Here we collect calculated values of the band gap, electronic permittivity and formation energy for 7 crystals of four elements. Every value comes from PBEsol calculations run in VASP 6.6.1.

| crystal | band gap (eV) | electronic relative permittivity | formation energy (eV/atom) |
|---|---|---|---|
| LuYP2O8 (I-4m2) | 5.98 | 3.37 | -3.13 |
| Li6BrClO2 (P4/mmm) | 4.51 | 3.47 | -1.83 |
| LaYAl2O6 (Imm2) | 4.10 | 4.49 | -3.44 |
| ZrSiGe2O8 (Cmmm) | 2.13 | 4.53 | -2.37 |
| YGaIn2O6 (P-6m2) | 1.41 | 4.70 | -2.11 |
| MgZnSeS (Cc) | 2.21 | 5.43 | -1.01 |
| ZrSnPb2O6 (Fm-3m) | 2.49 | 6.56 | -2.02 |

Of the crystals listed, LuYP2O8 has the largest band gap (5.98 eV) and YGaIn2O6 the smallest (1.41 eV). As a general trend, a crystal with a higher electronic permittivity tends to have a smaller band gap. One case running against this is ZrSnPb2O6, whose electronic permittivity (6.56) exceeds that of ZrSiGe2O8 (4.53) while its band gap (2.49 eV) is larger than that of ZrSiGe2O8 (2.13 eV).